Calculated values of the maximum zone-centre phonon frequency without LO shift, volume per atom and minimum optical phonon frequency follow for 8 crystals that contain sodium. The method is PET-MAD-S 1.6, and the program is UPET.

```
crystal            max. phonon at Γ, no LO shift (cm⁻¹)  volume per atom (Å³)  min. optical phonon at Γ (cm⁻¹)
Na4LiH5 (I4/mmm)                                   1101                  12.6                             -212
Na2NiO2 (Immm)                                      621                  12.2                              144
NaGaF4 (R-3m)                                       577                  11.1                             -111
NaAsIN (R3m)                                        385                  19.8                             -130
Na3BiSbCl9 (P3m1)                                   311                  34.0                              -55
Na2CuBr3 (P-3m1)                                    217                  23.5                              -28
NaAuS (P6_3/mmc)                                    177                  20.7                               32
NaBiSe2 (R-3m)                                      169                  27.1                               66
```

In the table, Na4LiH5 has the highest maximum zone-centre phonon frequency without LO shift, at 1101 cm⁻¹, and NaBiSe2 has the lowest maximum zone-centre phonon frequency without LO shift, at 169 cm⁻¹. Crystals with a larger volume per atom mostly have a lower maximum zone-centre phonon frequency without LO shift. An exception: Na4LiH5, with a larger volume per atom than NaGaF4 (12.6 Å³ against 11.1 Å³), has a maximum zone-centre phonon frequency without LO shift of 1101 cm⁻¹, which is higher than the 577 cm⁻¹ of NaGaF4. Negative values in the phonon table are to be read as imaginary frequencies. They indicate that this form of the structure is not stable.